For 9 crystals that contain aluminium, the minimum direct gaps were computed with GPAW using PBE+D3. The values are collected in the table below. Geometries were taken from an earlier relaxation with r2SCAN. As for the mean atomic mass, it follows from the formula alone and is not a product of the calculations.

| crystal | structure | minimum direct gap (eV) | mean atomic mass (u) |
|---|---|---|---|
| AlCuO2 | P6_3/mmc | 2.725 | 30.6 |
| LaAl2BiO6 | R32 | 2.870 | 49.8 |
| AlGa2In2As5 | Cm | 0.253 | 77.1 |
| AlPO4 | P3_121 | 6.013 | 20.3 |
| LaLuAl2O6 | R32 | 4.872 | 46.4 |
| AlN | zinc blende | 4.211 | 20.5 |
| AlSb | zinc blende | 1.469 | 74.4 |
| AlIn2AsP2 | Cm | 0.924 | 65.6 |
| Al3SbAs2 | P3m1 | 0.643 | 58.8 |

Of the crystals listed, AlPO4 has the largest minimum direct gap, at 6.013 eV, and AlGa2In2As5 the smallest, at 0.253 eV. Crystals with a higher mean atomic mass tend to have a smaller minimum direct gap. Counter to this trend, the mean atomic mass of AlSb (74.4 u) is higher than that of Al3SbAs2 (58.8 u), and yet the minimum direct gap of AlSb (1.469 eV) is larger than that of Al3SbAs2 (0.643 eV). Taken together, the 3 crystals that contain arsenic reach a mean minimum direct gap of 0.607 eV. For the remaining crystals the mean is 3.693 eV.